Calculated distance to the site's neighbours, substitution energy and change in volume per atom for aluminium-doped crystals that contain carbon

The following table contains calculated values: the distance to the site's neighbours, substitution energy and change in volume per atom of 9 aluminium-doped crystals that contain carbon, obtained with SevenNet-l3i5 in SevenNet.

```
crystal,crystal structure,defect,mean distance to neighbours (Å),substitution energy (eV),change in volume (%)
Si5GeSnC5,P3m1,"Al-doped, cell of 48 atoms",2.0370,0.331,0.7
Si6GeC,P3m1,"Al-doped, cell of 32 atoms",2.3762,0.300,-0.6
VSiC2,P3m1,"Al-doped, cell of 36 atoms",1.9941,0.200,0.6
TaW2C,R-3m,"Al-doped, cell of 28 atoms",2.9259,0.079,-0.8
Si4GeSnC4,Cm,"Al-doped, cell of 30 atoms",2.0409,-0.155,0.6
GeC,R3m,"Al-doped, cell of 30 atoms",2.0424,-0.466,-0.3
GeSn2C,Cm,"Al-doped, cell of 36 atoms",1.9831,-0.712,-1.7
SiSnC2,P3m1,"Al-doped, cell of 36 atoms",2.0084,-1.479,-1.6
CdCN2,R-3m,"Al-doped, cell of 32 atoms",2.0500,-2.483,-4.1
```

As the change in volume per atom increases, the substitution energy mostly increases too. Al-doped Si4GeSnC4 and Al-doped Si6GeC form an exception: with change in volume per atom values of 0.6 % and -0.6 %, the substitution energy of Al-doped Si4GeSnC4 (-0.155 eV) is lower than that of Al-doped Si6GeC (0.300 eV). The substitution energy ranges from -2.483 eV for Al-doped CdCN2 to 0.331 eV for Al-doped Si5GeSnC5.

Here the defects are neutral, and the energies are for atoms exchanged with the pure elements.